## Table of mean nearest-neighbour distance and transverse speed of sound for crystals of space group P4/mmm

All values in the table were calculated with PET-OMat-S in UPET and give the mean nearest-neighbour distance and transverse speed of sound of 15 crystals of space group P4/mmm.

```
crystal      mean nearest-neighbour distance (Å)  transverse speed of sound (km/s)
Li5MgP                                    2.6444                              3.21
Ge2TeS                                    2.8815                              2.40
AlCu2Mo                                   2.5712                              3.06
SrCuO2                                    2.1381                              3.38
ZrGeN2                                    2.3009                              3.50
ZrTiCr2N4                                 2.0856                              4.43
CuPd2Sn                                   2.7949                              2.09
Ba2Sr2TeSe3                               3.3011                              2.17
FeCoNi6                                   2.4837                              3.24
TiAgPt2                                   2.8059                              1.86
CoRh                                      2.5795                              3.30
Ca2Mn2N                                   2.3942                              2.78
Zr2ZnPd                                   2.8955                              1.82
HfCo2Si                                   2.4869                              2.51
Al2NiCu                                   2.5190                              3.10
```

Of all entries, Ba2Sr2TeSe3 has the largest mean nearest-neighbour distance and ZrTiCr2N4 the smallest mean nearest-neighbour distance, with 3.3011 Å and 2.0856 Å. As a tendency, a lower transverse speed of sound is found together with a larger mean nearest-neighbour distance. Against this tendency, CoRh has a larger mean nearest-neighbour distance than Ca2Mn2N (2.5795 Å and 2.3942 Å) and still a higher transverse speed of sound (3.30 km/s and 2.78 km/s).